**Calculated band gap, volume per atom and shear modulus for crystals that contain lead**

For 18 crystals that contain lead, band gap, volume per atom and shear modulus were computed at the WC level with SIESTA, as listed below. The mean atomic mass is derived from the composition alone, not from the calculations.

```
crystal      structure  band gap (eV)  volume per atom (Å³)  shear modulus (GPa)  mean atomic mass (u)
HfTiPb2O6         Amm2            2.6                  13.4                61.70                  73.7
BaPbF6            R-3m            2.4                  15.8                21.17                  57.3
Sr2ZrPbO6       P4/mmm            1.4                  14.8                77.21                  57.0
TiZn2PbO6           R3            1.3                  11.3                63.15                  48.2
Ti2SnPbO6         I4mm            1.2                  12.7                46.27                  51.8
Pb3Te2S          P-3m1            0.6                  31.1                28.52                 151.5
Cd3PbTe4         P-43m            0.5                  36.9                 2.98                 131.9
Pb2SeS            R-3m            0.3                  27.6                32.47                 131.4
Pb4SeS3          Pm-3m            0.3                  27.0                32.78                 125.5
Pb4Se3S          Pm-3m            0.2                  28.4                30.84                 137.2
Ti2CdPb           Pmmm            0.0                  19.2                48.09                 103.8
LaSnPb2         P4/mmm            0.0                  28.7                24.89                 168.0
In3Pb             Cmmm            0.0                  27.3                 3.93                 137.9
SrPb3O4          Pm-3m            0.0                  17.4                46.03                  96.7
Mg3Pb2As2O2     I4/mmm            0.0                  18.6                42.51                  74.4
BaCa2PbSe       P4/mmm            0.0                  36.6                18.45                 100.7
MgPbN2            R-3m            0.0                  12.8                96.22                  64.9
HgPb2Te3         P-3m1            0.0                  31.5                12.49                 166.3
```

A higher shear modulus tends to go with a smaller volume per atom in this set. Counterexample: Pb3Te2S, shear modulus 28.52 GPa, volume per atom 31.1 Å³, against In3Pb, shear modulus 3.93 GPa, volume per atom 27.3 Å³. The shear modulus is higher for Pb3Te2S, the volume per atom larger. 3 entries contain tellurium. Their shear modulus averages 14.66 GPa, compared with 43.05 GPa for the others. The shear modulus ranges from 2.98 GPa for Cd3PbTe4 to 96.22 GPa for MgPbN2. Band gaps from WC are usually smaller than measured ones.